Density and mean nearest-neighbour distance of crystals that contain tantalum

I ran r2SCAN calculations in the unnamed plane-wave code on 19 crystals that contain tantalum to get their density and mean nearest-neighbour distance. The table gives the results. Unlike the other columns, the mean atomic mass needs no calculation, since the formula fixes it.

```json
[
  {"crystal": "MgTaVO6", "structure": "Amm2", "density (g/cm³)": 4.2, "mean atomic mass (u)": 39, "mean nearest-neighbour distance (Å)": 1.7910},
  {"crystal": "Ta3VO10", "structure": "Amm2", "density (g/cm³)": 5.5, "mean atomic mass (u)": 54, "mean nearest-neighbour distance (Å)": 1.8135},
  {"crystal": "TaNbP2", "structure": "P3m1", "density (g/cm³)": 7.1, "mean atomic mass (u)": 84, "mean nearest-neighbour distance (Å)": 2.4069},
  {"crystal": "Sr2TaBiO6", "structure": "P4/mmm", "density (g/cm³)": 7.2, "mean atomic mass (u)": 66, "mean nearest-neighbour distance (Å)": 2.2290},
  {"crystal": "SrTa2SnO6", "structure": "P4/mmm", "density (g/cm³)": 8.4, "mean atomic mass (u)": 66, "mean nearest-neighbour distance (Å)": 2.1777},
  {"crystal": "TaNb2VC4", "structure": "I-4m2", "density (g/cm³)": 9.0, "mean atomic mass (u)": 58, "mean nearest-neighbour distance (Å)": 2.1823},
  {"crystal": "TiTaAlRh", "structure": "P4mm", "density (g/cm³)": 9.4, "mean atomic mass (u)": 90, "mean nearest-neighbour distance (Å)": 2.7359},
  {"crystal": "Ta3Nb4VC5N3", "structure": "Cm", "density (g/cm³)": 10.1, "mean atomic mass (u)": 67, "mean nearest-neighbour distance (Å)": 2.1890},
  {"crystal": "TaNbCo3Cu3", "structure": "P-6m2", "density (g/cm³)": 10.8, "mean atomic mass (u)": 80, "mean nearest-neighbour distance (Å)": 2.5198},
  {"crystal": "TaNbMo", "structure": "I4mm", "density (g/cm³)": 12.0, "mean atomic mass (u)": 123, "mean nearest-neighbour distance (Å)": 2.7706},
  {"crystal": "TaMoN2", "structure": "Imm2", "density (g/cm³)": 12.1, "mean atomic mass (u)": 76, "mean nearest-neighbour distance (Å)": 2.1789},
  {"crystal": "Ta3Mo3N4", "structure": "P4mm", "density (g/cm³)": 12.7, "mean atomic mass (u)": 89, "mean nearest-neighbour distance (Å)": 2.1728},
  {"crystal": "Ta4Cr3RuN4", "structure": "I4mm", "density (g/cm³)": 12.8, "mean atomic mass (u)": 86, "mean nearest-neighbour distance (Å)": 2.1010},
  {"crystal": "TaWAs2", "structure": "Pmm2", "density (g/cm³)": 12.8, "mean atomic mass (u)": 129, "mean nearest-neighbour distance (Å)": 2.5768},
  {"crystal": "ScTa2NbRe2", "structure": "Cm", "density (g/cm³)": 13.4, "mean atomic mass (u)": 145, "mean nearest-neighbour distance (Å)": 2.7884},
  {"crystal": "TaPd3", "structure": "I4/mmm", "density (g/cm³)": 13.7, "mean atomic mass (u)": 125, "mean nearest-neighbour distance (Å)": 2.7526},
  {"crystal": "Ta2CoCu", "structure": "P4/mmm", "density (g/cm³)": 14.1, "mean atomic mass (u)": 121, "mean nearest-neighbour distance (Å)": 2.7061},
  {"crystal": "Ta7NbC2N2", "structure": "Pm", "density (g/cm³)": 14.3, "mean atomic mass (u)": 118, "mean nearest-neighbour distance (Å)": 2.1713},
  {"crystal": "TaW2", "structure": "P-3m1", "density (g/cm³)": 18.5, "mean atomic mass (u)": 183, "mean nearest-neighbour distance (Å)": 2.7663}
]
```

I see the mean nearest-neighbour distance and the mean atomic mass rising together in most cases: a crystal with a larger mean nearest-neighbour distance usually has a higher mean atomic mass. An exception I find is Sr2TaBiO6, whose mean nearest-neighbour distance (2.2290 Å) is larger than that of Ta7NbC2N2 (2.1713 Å) while its mean atomic mass (66 u) is lower than that of Ta7NbC2N2 (118 u). The mean nearest-neighbour distance ranges from 1.7910 Å for MgTaVO6 to 2.7884 Å for ScTa2NbRe2.